## Results for crystals that contain palladium: degree of spin polarisation near the Fermi level and maximum atomic spin moment

Below are calculated values of the degree of spin polarisation near the Fermi level and maximum atomic spin moment for 15 crystals that contain palladium. The method is LDA, and the program is VASP 6.6.1.

```
crystal      structure  degree of spin polarisation (%)  max. spin moment of an atom (μB)
Mn2CoPd           Pmmm                             0.30                               1.9
MnFeCo3Pd3        Pmmm                             0.39                               2.9
MnFe2Ni2Pd3       Pmmm                             1.35                               2.6
FePd3Pt4         P-4m2                             3.05                               3.0
Fe2Ni2Pd3Ir       Pmmm                            27.18                               2.8
Fe2PdPt           Pmmm                            30.14                               2.7
FeNi4PdPt2        Pmmm                            32.58                               2.7
Fe2Ni2Pd3Rh       Pmmm                            36.38                               2.9
FeCo2Pd         P4/mmm                            47.16                               2.6
Fe2CoNi2Pd3       Pmmm                            54.62                               2.9
Mn2AuPd        Heusler                            56.54                               3.6
CoPd              R-3m                            72.95                               1.8
Ni3Pd             Pmmm                            74.65                               0.7
CoPd         CsCl type                            80.81                               1.8
FePd         CsCl type                            85.49                               2.9
```

Of all crystals in the table, FePd has the highest degree of spin polarisation near the Fermi level, at 85.49 %. The lowest degree of spin polarisation near the Fermi level belongs to Mn2CoPd, at 0.30 %. The data give no clear trend between the degree of spin polarisation near the Fermi level and the maximum atomic spin moment. The 4 crystals that contain manganese have a mean degree of spin polarisation near the Fermi level of 14.64 %. For the others, the mean is 49.55 %. Not every crystal here has been made. Calculations of this kind cannot tell whether it can be. Some are known only on paper.